The transverse speed of sound, longitudinal speed of sound, minimum direct gap and Poisson's ratio of crystals that contain germanium from calculations

The table lists the transverse speed of sound, longitudinal speed of sound, minimum direct gap and Poisson's ratio of 7 crystals that contain germanium. We calculate all values with GFN1-xTB in tblite.

| crystal | transverse speed of sound (km/s) | longitudinal speed of sound (km/s) | minimum direct gap (eV) | Poisson's ratio |
|---|---|---|---|---|
| GeSnC14 (Amm2) | 6.9 | 11.646 | 3.500 | 0.227 |
| HfSi4GeN8 (R3m) | 4.9 | 8.172 | 1.843 | 0.219 |
| SiGe (P-3m1) | 3.2 | 5.950 | 0.478 | 0.292 |
| SiGe (P-6m2) | 3.2 | 5.899 | 1.180 | 0.288 |
| Si6Ge5Sn (Cm) | 3.0 | 5.675 | 0.151 | 0.301 |
| Si5Ge6Sn (Pm) | 3.0 | 5.475 | 0.379 | 0.294 |
| Si4Ge5Sn (Imm2) | 2.9 | 5.444 | 0.281 | 0.295 |

As a rule, the table shows a smaller minimum direct gap for crystals whose Poisson's ratio is higher. Compared with HfSi4GeN8, GeSnC14 goes against the trend. It has a higher Poisson's ratio, 0.227 instead of 0.219, and still its minimum direct gap of 3.500 eV is larger than the 1.843 eV of HfSi4GeN8. The largest minimum direct gap we find is that of GeSnC14, 3.500 eV, and the smallest minimum direct gap is that of Si6Ge5Sn, 0.151 eV.